For 16 crystals that contain phosphorus, the volume per atom, maximum zone-centre phonon frequency without LO shift and minimum direct gap were calculated with LDA, using CP2K, and are summarised in the table. Mean atomic masses are given for reference and were obtained from the formulae, not from the calculations.

| crystal | structure | volume per atom (Å³) | max. phonon at Γ, no LO shift (cm⁻¹) | mean atomic mass (u) | minimum direct gap (eV) |
|---|---|---|---|---|---|
| Al2AsP | I-42d | 21.12 | 430.9 | 39.96 | 1.444 |
| Al2CuPSe2 | I-4m2 | 20.57 | 439.9 | 51.07 | 0.934 |
| B6P | R-3m | 8.47 | 1069.2 | 13.69 | 2.473 |
| Al2GaSb2P | P3m1 | 25.24 | 416.8 | 66.36 | 0.178 |
| GaIn2P3 | Imm2 | 23.06 | 371.4 | 65.38 | 0.749 |
| CuAsPCl | P3m1 | 17.68 | 366.9 | 51.22 | 0.587 |
| SiPbAsP | R3m | 26.64 | 530.9 | 85.30 | 1.101 |
| Ga4Sb2PN | I-4 | 20.43 | 532.4 | 70.92 | 0.342 |
| AlGa2P3 | P3m1 | 19.82 | 448.6 | 43.23 | 1.855 |
| Al4SbAs2P | P3m1 | 23.14 | 426.8 | 51.31 | 0.584 |
| Al3As2P | I-4m2 | 21.52 | 433.4 | 43.63 | 1.789 |
| Al3P2N | I-4m2 | 16.07 | 543.8 | 26.15 | 0.854 |
| B3SbAsP | P3m1 | 13.98 | 771.7 | 43.35 | 1.712 |
| GaBP2 | P-4m2 | 15.20 | 687.5 | 35.62 | 0.601 |
| Al3BiAsP | Imm2 | 23.99 | 401.0 | 65.97 | 0.805 |
| Ca2PBr | P-6m2 | 30.05 | 248.8 | 47.76 | 1.481 |

For B6P, a maximum zone-centre phonon frequency without LO shift of 1069.2 cm⁻¹ is obtained, the highest in the table. The lowest, 248.8 cm⁻¹, is obtained for Ca2PBr. A higher maximum zone-centre phonon frequency without LO shift mostly goes with a smaller volume per atom. The tendency does not hold for SiPbAsP compared with CuAsPCl. With maximum zone-centre phonon frequency without LO shift values of 530.9 cm⁻¹ and 366.9 cm⁻¹, their volumes per atom are 26.64 Å³ and 17.68 Å³, so the volume per atom of SiPbAsP is larger. Averaged over the 3 crystals that contain boron, the maximum zone-centre phonon frequency without LO shift is 842.8 cm⁻¹. For the remaining crystals the average is 430.1 cm⁻¹.